### Computed values of mean nearest-neighbour distance and maximum zone-centre phonon frequency without LO shift for crystals with the half-Heusler structure

Calculated values of the mean nearest-neighbour distance and maximum zone-centre phonon frequency without LO shift are given below for 15 crystals with the half-Heusler structure. They were obtained with PBEsol, using VASP 6.6.1.

\begin{tabular}{lrr}
\hline
crystal & mean nearest-neighbour distance (Å) & max. phonon at Γ, no LO shift (cm⁻¹) \\
\hline
BaIBr & 3.4382 & 95 \\
BaIF & 3.2566 & 126 \\
LaPtBi & 2.9717 & 135 \\
YRuBi & 2.8468 & 153 \\
YPtAs & 2.7436 & 196 \\
NbTlPt & 2.7055 & 181 \\
AlInPt & 2.6658 & 220 \\
ScPdP & 2.5666 & 266 \\
ZnCuAs & 2.5177 & 166 \\
ScNiAs & 2.4943 & 271 \\
FeSiAs & 2.3771 & 288 \\
NiRuSi & 2.3613 & 294 \\
LiHgN & 2.3510 & 284 \\
CaHF & 2.3373 & 899 \\
LiAgO & 2.2985 & 261 \\
\hline
\end{tabular}

The values of the mean nearest-neighbour distance extend from 2.2985 Å, obtained for LiAgO, up to 3.4382 Å, obtained for BaIBr. The mean nearest-neighbour distance tends to be smaller where the maximum zone-centre phonon frequency without LO shift is higher. The tendency does not hold for FeSiAs and LiAgO. Here FeSiAs has the higher maximum zone-centre phonon frequency without LO shift (288 cm⁻¹, against 261 cm⁻¹ for LiAgO), but its mean nearest-neighbour distance, 2.3771 Å, is larger than the 2.2985 Å found for LiAgO.